This exercise uses 12 films with (11-20) faces. Their electron affinity, surface energy and band gap come from calculations with PBEsol in Quantum ESPRESSO.

\begin{tabular}{lrrrrr}
\hline
crystal & crystal structure & film & electron affinity (eV) & surface energy (J/m²) & band gap (eV) \\
\hline
NaAlO2(11-20) & R-3m & 7.2 Å & 2.03 & 1.614 & 2.86 \\
AlB2N3(11-20) & P3m1 & 8.2 Å & 3.07 & 1.313 & 2.26 \\
Li2Ag2BrCl3(11-20) & R3m & 5.7 Å & 3.07 & 0.290 & 2.52 \\
CuCl(11-20) & wurtzite & 3.7 Å & 3.22 & 0.122 & 1.67 \\
SrAs2O6(11-20) & P-31m & 4.9 Å & 3.39 & 0.730 & 3.20 \\
AlAuO2(11-20) & R-3m & 8.7 Å & 3.97 & 1.399 & 0.68 \\
AlGaInSb3(11-20) & P3m1 & 8.9 Å & 4.01 & 0.499 & 0.69 \\
InAuSe2(11-20) & R3m & 8.6 Å & 4.43 & 0.154 & 1.02 \\
In5As3P2(11-20) & R3m & 6.4 Å & 4.59 & 0.628 & 0.43 \\
GaIn2N3(11-20) & P3m1 & 6.8 Å & 4.62 & 1.399 & 0.75 \\
AlGaO3(11-20) & R-3 & 9.8 Å & 4.73 & 1.806 & 2.35 \\
YHSe(11-20) & P-6m2 & 3.8 Å & 4.75 & 0.988 & 0.87 \\
\hline
\end{tabular}

Sort the crystals by electron affinity. The surface energy then rises and falls without a clear trend. Of all the crystals, AlGaO3(11-20) has the highest surface energy. It is 1.806 J/m². At the other end stands CuCl(11-20), with 0.122 J/m².

AlGaO3(11-20) and YHSe(11-20) are almost alike in electron affinity, with 4.73 eV and 4.75 eV. In surface energy they are clearly apart, with 1.806 J/m² and 0.988 J/m². On average, the surface energy is 1.387 J/m² for the crystals that contain oxygen, of which there are 4. It is 0.674 J/m² for the rest.